Table: density of states near the Fermi level and work function of films with (001) faces

Below are 10 films with (001) faces. For each one, the table gives density of states near the Fermi level and work function. The values come from PBE calculations in GPAW. The structures used here come from an earlier relaxation with LDA.

```
crystal        crystal structure                     film  DOS within 0.2 eV of the Fermi level (states/eV per atom)  work function (eV)
Al2CoRu(001)                P2_1                    9.3 Å                                                      1.078               4.527
TiSi(001)                      –  10 Å, Si at the surface                                                      0.821               4.094
MnSe(001)                      –  10 Å, Mn at the surface                                                      0.751               3.989
Nb2W3Mo2(001)               C2/m                   14.0 Å                                                      0.714               4.021
TiB(001)                    Pnma                    9.0 Å                                                      0.710               3.675
Al5Cu(001)                  P2/m                    6.7 Å                                                      0.532               4.042
NbC(001)               rock salt                    8.9 Å                                                      0.388               3.503
Ag2PdSn(001)                Pmmn                   10.3 Å                                                      0.336               4.444
CaGe(001)                   Cmcm                   15.7 Å                                                      0.230               3.289
CuS(001)                    Cmcm                   21.1 Å                                                      0.224               3.042
```

Al2CoRu(001) has the largest work function, at 4.527 eV. CuS(001) has the smallest, at 3.042 eV. Crystals with a larger work function mostly have a higher density of states near the Fermi level as well. Compare Ag2PdSn(001) with MnSe(001). Ag2PdSn(001) has the larger work function: 4.444 eV against 3.989 eV. Its density of states near the Fermi level is lower, though: 0.336 states/eV per atom against 0.751 states/eV per atom.